### Calculated product of resistivity and mean free path and maximum zone-centre phonon frequency without LO shift for crystals of space group P-3m1

Calculated product of resistivity and mean free path and maximum zone-centre phonon frequency without LO shift for 12 crystals of space group P-3m1. Method PBEsol, program GPAW.

| crystal | resistivity × mean free path (×10⁻¹⁶ Ω m²) | max. phonon at Γ, no LO shift (cm⁻¹) |
|---|---|---|
| PtRh | 4.7 | 232 |
| RhRu | 5.0 | 276 |
| W2Mo | 7.3 | 232 |
| NbW2 | 7.9 | 241 |
| TaW2 | 8.6 | 194 |
| AlCu2Pt | 8.9 | 330 |
| AlCu2Ag | 9.1 | 321 |
| TiTaN2 | 9.3 | 553 |
| Al2Ni | 9.7 | 362 |
| Al2Cu | 10.2 | 347 |
| LaAl2Ge2 | 17.9 | 295 |
| SrAl2Si2 | 60.6 | 369 |

Where the maximum zone-centre phonon frequency without LO shift is higher, the product of resistivity and mean free path is mostly larger too. Counterexample: maximum zone-centre phonon frequency without LO shift of RhRu is higher than that of TaW2 (276 cm⁻¹, 194 cm⁻¹), yet the product of resistivity and mean free path of RhRu is smaller (5.0 ×10⁻¹⁶ Ω m², 8.6 ×10⁻¹⁶ Ω m²). Al2Ni and SrAl2Si2: nearly equal maximum zone-centre phonon frequency without LO shift (362 cm⁻¹, 369 cm⁻¹), clearly different product of resistivity and mean free path (9.7 ×10⁻¹⁶ Ω m², 60.6 ×10⁻¹⁶ Ω m²).